Calculated change in volume per atom, distance to the site's neighbours and maximum gap near the Fermi level for point defects in crystals that contain cadmium

The table lists the change in volume per atom, distance to the site's neighbours and maximum gap near the Fermi level of 7 point defects in crystals that contain cadmium. All values were calculated with r2SCAN in the unnamed plane-wave code.

```
crystal     crystal structure                      defect  change in volume (%)  mean distance to neighbours (Å)  max. gap near the Fermi level (eV)
Ga4CdO7                  C2/c  Hg-doped, cell of 24 atoms                 2.380                             2.19                                1.64
BeCd3Se2S2               Cmm2  Ga-doped, cell of 32 atoms                 2.954                             2.43                                1.51
Mg2CdSe3                   Cc  As-doped, cell of 36 atoms                 0.263                             2.63                                1.48
CdSe                 wurtzite                    6.25% Zn                -1.468                             2.48                                1.13
ZnCd3Te2S2               Cmm2  Au-doped, cell of 32 atoms                 0.421                             2.63                                0.82
ZnCdTeSe                   Cm  Ga-doped, cell of 24 atoms                 1.600                             2.66                                0.56
CdTe              zinc blende  Ru-doped, cell of 32 atoms                -1.597                             2.63                                0.49
```

- The maximum gap near the Fermi level is largest for Hg-doped Ga4CdO7, 1.64 eV, and smallest for Ru-doped CdTe, 0.49 eV.
- The maximum gap near the Fermi level and the distance to the site's neighbours tend to move in opposite directions. A larger maximum gap near the Fermi level usually comes with a smaller distance to the site's neighbours.
- Not every pair fits. For As-doped Mg2CdSe3 the maximum gap near the Fermi level is 1.48 eV and the distance to the site's neighbours is 2.63 Å. For CdSe with 6.25% Zn they are 1.13 eV and 2.48 Å. The distance to the site's neighbours of As-doped Mg2CdSe3 is larger, although its maximum gap near the Fermi level is larger.